## Computed energy above the bulk and work function of selected single layers that contain sulfur

Below are the energy above the bulk and work function of 8 single layers that contain sulfur. None of these values is measured: each was calculated with rev-vdW-DF2, using VASP 6.6.1.

```
crystal    energy above the bulk (J/m²)  work function (eV)
Ga2NiS4                           0.269               4.544
NiSBr                             0.292               5.620
ZrHfTe2S2                         0.348               5.180
HfTaTe2S2                         0.405               4.745
NbWS4                             0.422               6.059
VWS4                              0.424               6.033
VMoS4                             0.428               6.149
ReSnS4                            0.861               3.567
```

VMoS4 has the largest work function in the table, at 6.149 eV, whereas the smallest work function belongs to ReSnS4, at 3.567 eV. In this table there is no clear relation between the energy above the bulk and the work function.